Calculations with PBEsol in Quantum ESPRESSO supplied the mean nearest-neighbour distance, density and density of states near the Fermi level for the 14 crystals that contain antimony listed here. No calculation was needed for the mean atomic mass, which is fixed by the composition of each crystal.

```json
[
  {"crystal": "BSbN2", "structure": "P3m1", "mean atomic mass (u)": 40, "mean nearest-neighbour distance (Å)": 1.7352, "density (g/cm³)": 6.262, "DOS within 0.2 eV of the Fermi level (states/eV per atom)": 0.234},
  {"crystal": "AlGa2SbN4", "structure": "P-42m", "mean atomic mass (u)": 43, "mean nearest-neighbour distance (Å)": 1.9786, "density (g/cm³)": 5.580, "DOS within 0.2 eV of the Fermi level (states/eV per atom)": 0.274},
  {"crystal": "Ga3SbN4", "structure": "P-43m", "mean atomic mass (u)": 48, "mean nearest-neighbour distance (Å)": 2.0175, "density (g/cm³)": 6.144, "DOS within 0.2 eV of the Fermi level (states/eV per atom)": 0.273},
  {"crystal": "NaSbO3", "structure": "cubic perovskite", "mean atomic mass (u)": 39, "mean nearest-neighbour distance (Å)": 2.1273, "density (g/cm³)": 5.276, "DOS within 0.2 eV of the Fermi level (states/eV per atom)": 0.196},
  {"crystal": "In5Sb3N2", "structure": "R3m", "mean atomic mass (u)": 97, "mean nearest-neighbour distance (Å)": 2.4578, "density (g/cm³)": 6.221, "DOS within 0.2 eV of the Fermi level (states/eV per atom)": 0.220},
  {"crystal": "In4Sb2PN", "structure": "R3m", "mean atomic mass (u)": 93, "mean nearest-neighbour distance (Å)": 2.5022, "density (g/cm³)": 5.782, "DOS within 0.2 eV of the Fermi level (states/eV per atom)": 0.196},
  {"crystal": "In5Sb4N", "structure": "R3m", "mean atomic mass (u)": 108, "mean nearest-neighbour distance (Å)": 2.6179, "density (g/cm³)": 5.856, "DOS within 0.2 eV of the Fermi level (states/eV per atom)": 0.183},
  {"crystal": "TiSb", "structure": "NiAs type", "mean atomic mass (u)": 85, "mean nearest-neighbour distance (Å)": 2.7735, "density (g/cm³)": 6.611, "DOS within 0.2 eV of the Fermi level (states/eV per atom)": 0.901},
  {"crystal": "AlIn2Sb2As", "structure": "F222", "mean atomic mass (u)": 96, "mean nearest-neighbour distance (Å)": 2.8049, "density (g/cm³)": 6.654, "DOS within 0.2 eV of the Fermi level (states/eV per atom)": 0.404},
  {"crystal": "SrAg3AuSb2", "structure": "R3m", "mean atomic mass (u)": 122, "mean nearest-neighbour distance (Å)": 2.8560, "density (g/cm³)": 9.019, "DOS within 0.2 eV of the Fermi level (states/eV per atom)": 0.177},
  {"crystal": "Ag3Sb", "structure": "P-6m2", "mean atomic mass (u)": 111, "mean nearest-neighbour distance (Å)": 2.8925, "density (g/cm³)": 9.624, "DOS within 0.2 eV of the Fermi level (states/eV per atom)": 0.341},
  {"crystal": "SrCd2Sb2", "structure": "P-3m1", "mean atomic mass (u)": 111, "mean nearest-neighbour distance (Å)": 2.9588, "density (g/cm³)": 6.240, "DOS within 0.2 eV of the Fermi level (states/eV per atom)": 0.028},
  {"crystal": "LaReBiSb", "structure": "I4/mmm", "mean atomic mass (u)": 164, "mean nearest-neighbour distance (Å)": 2.9801, "density (g/cm³)": 10.904, "DOS within 0.2 eV of the Fermi level (states/eV per atom)": 0.790},
  {"crystal": "BiSb", "structure": "zinc blende", "mean atomic mass (u)": 165, "mean nearest-neighbour distance (Å)": 3.0451, "density (g/cm³)": 6.317, "DOS within 0.2 eV of the Fermi level (states/eV per atom)": 0.510}
]
```

Of all the entries, LaReBiSb shows the highest density and NaSbO3 the lowest: 10.904 g/cm³ against 5.276 g/cm³. Broadly speaking, mean nearest-neighbour distance and density increase together in this table. The tendency does not hold everywhere. For In4Sb2PN, the mean nearest-neighbour distance is 2.5022 Å, above the 1.7352 Å of BSbN2, but the density of In4Sb2PN, 5.782 g/cm³, is lower than that of BSbN2, 6.262 g/cm³.